Using PET-OMat-S as implemented in UPET, the mean nearest-neighbour distance, elastic constant C11, minimum optical phonon frequency and elastic constant C13 were computed for 12 crystals of four elements. The table summarizes these values.

```
crystal             mean nearest-neighbour distance (Å)  C11 (GPa)  min. optical phonon at Γ (cm⁻¹)  C13 (GPa)
ZrMo2CN2 (P3m1)                                    2.18     444.14                            81.57     215.01
TiNb2CN2 (P-3m1)                                   2.17     447.01                           110.61     194.59
ZrHf2TiN4 (I4/mmm)                                 2.23     506.29                           109.91     122.85
Ca2TiRuO6 (P4/mmm)                                 2.10     275.07                          -189.28     110.19
TiCo6Si3Pb3 (P3m1)                                 2.48     177.32                          -113.30      97.97
YNbCS (R3m)                                        2.40     246.08                           153.93      95.30
Cd3CoNi3Ag (P4mm)                                  2.61     119.98                            62.13      89.46
Co2CuAuSn2 (P-3m1)                                 2.62     206.41                            67.85      84.29
Li2FeCoP2 (P-4m2)                                  2.34     191.07                           232.69      40.74
SrZnCuGe2 (I-4m2)                                  2.70     117.63                            38.40      37.55
Li4InAgGe2 (R-3m)                                  2.70      81.95                            50.93      17.60
Li2BiSbS6 (R-3)                                    2.52      36.87                            42.88      13.25
```

- The values of elastic constant C13 span the interval between Li2BiSbS6, at 13.25 GPa, and ZrMo2CN2, at 215.01 GPa.
- In general, the elastic constant C11 is higher where the elastic constant C13 is higher, with some exceptions.
- The comparison of ZrMo2CN2 with ZrHf2TiN4 runs against this pattern. Although ZrMo2CN2 has a higher elastic constant C13 (215.01 GPa versus 122.85 GPa), its elastic constant C11 of 444.14 GPa is lower than that of ZrHf2TiN4 (506.29 GPa).

By convention, the table gives imaginary phonon frequencies as negative values. When a structure has an imaginary frequency, it is not stable in that form.